## Results for films with (11-20) faces: minimum direct gap, ionisation energy and electron affinity

The following table gives 10 films with (11-20) faces together with their minimum direct gap, ionisation energy and electron affinity, as obtained from HSE06@PBE calculations run in GPAW 26.7.0. Before these calculations, the structures had been relaxed with another method, PBE.

\begin{tabular}{lrrrrr}
\hline
crystal & crystal structure & film & minimum direct gap (eV) & ionisation energy (eV) & electron affinity (eV) \\
\hline
Ga2S3(11-20) & R-3c & 9.3 Å & 1.48 & 6.929 & 5.451 \\
Ge2SnTeSe2(11-20) & P3m1 & 4.2 Å & 1.70 & 5.279 & 3.737 \\
Zn2CdTe3(11-20) & P3m1 & 4.5 Å & 2.90 & 5.924 & 3.029 \\
SnPbTeS(11-20) & R3m & 6.6 Å & 1.07 & 4.697 & 3.908 \\
LiNbS3(11-20) & R3c & 9.5 Å & 2.35 & 6.987 & 4.646 \\
AlBiO3(11-20) & R3c & 8.1 Å & 4.06 & 6.216 & 2.211 \\
ZnCdSe2(11-20) & R3m & 6.3 Å & 2.45 & 6.303 & 3.849 \\
MgZnSe2(11-20) & R3m & 6.2 Å & 3.15 & 6.510 & 3.357 \\
SiGe3(11-20) & R3m & 12.0 Å, H-capped & 1.50 & 4.716 & 3.340 \\
Zn3Se2S(11-20) & P3m1 & 8.0 Å & 2.99 & 6.570 & 3.578 \\
\hline
\end{tabular}

The electron affinity runs against the minimum direct gap here. In most pairs of crystals, the one with the larger minimum direct gap has the smaller electron affinity. ZnCdSe2(11-20) and SiGe3(11-20) are an example that does not fit. Although the minimum direct gap of ZnCdSe2(11-20) is larger (2.45 eV, versus 1.50 eV for SiGe3(11-20)), its electron affinity is larger (3.849 eV, versus 3.340 eV). The minimum direct gap ranges from 1.07 eV for SnPbTeS(11-20) up to 4.06 eV for AlBiO3(11-20). It helps to split the table in two. Of the crystals, 4 contain zinc, and their mean minimum direct gap is 2.87 eV, whereas the other crystals have a mean of 2.03 eV. A similar minimum direct gap does not guarantee a similar electron affinity. Ga2S3(11-20) has 1.48 eV and SiGe3(11-20) has 1.50 eV, yet their electron affinity values are 5.451 eV and 3.340 eV.